### Computed layer spacing and energy above the bulk across sheets that contain cadmium

This table collects calculated layer spacing and energy above the bulk for 15 sheets that contain cadmium, obtained with PET-OMat-S+D3(BJ) in UPET.

```
crystal,form,layer spacing (Å),energy above the bulk (J/m²)
CdSnS2,2 layers,7.64,0.325
CaCdBr4,2 layers,6.33,0.195
CdCl2,5 layers,5.87,0.200
Cd3Br4Cl2,2 layers,6.24,0.196
ZnCdCl4,3 layers,5.87,0.206
CdHgCl4,2 layers,5.88,0.202
Zn3CdCl8,2 layers,5.87,0.211
CdMoTeO6,2 layers,9.11,0.546
Cd2AsBr,3 layers,7.13,0.292
CdPbTe2,2 layers,8.41,0.326
MgCdI4,2 layers,6.86,0.217
ZnCd2Cl6,2 layers,5.87,0.203
Cd2HgCl6,2 layers,5.88,0.198
CaCdCl4,2 layers,5.83,0.199
CdI2,4 layers,6.88,0.219
```

Crystals with a larger layer spacing mostly have a higher energy above the bulk as well, though not without exception. The tendency does not hold for CaCdBr4 and ZnCdCl4. With 6.33 Å against 5.87 Å, CaCdBr4 leads in layer spacing, while its energy above the bulk of 0.195 J/m² is lower than the 0.206 J/m² of ZnCdCl4. A further exception is Cd3Br4Cl2, which has a larger layer spacing than Zn3CdCl8 (6.24 Å against 5.87 Å) but a lower energy above the bulk (0.196 J/m² against 0.211 J/m²). The layer spacing ranges from 5.83 Å for CaCdCl4 to 9.11 Å for CdMoTeO6. The 8 crystals that contain chlorine have a mean layer spacing of 5.91 Å, the others a mean of 7.48 Å.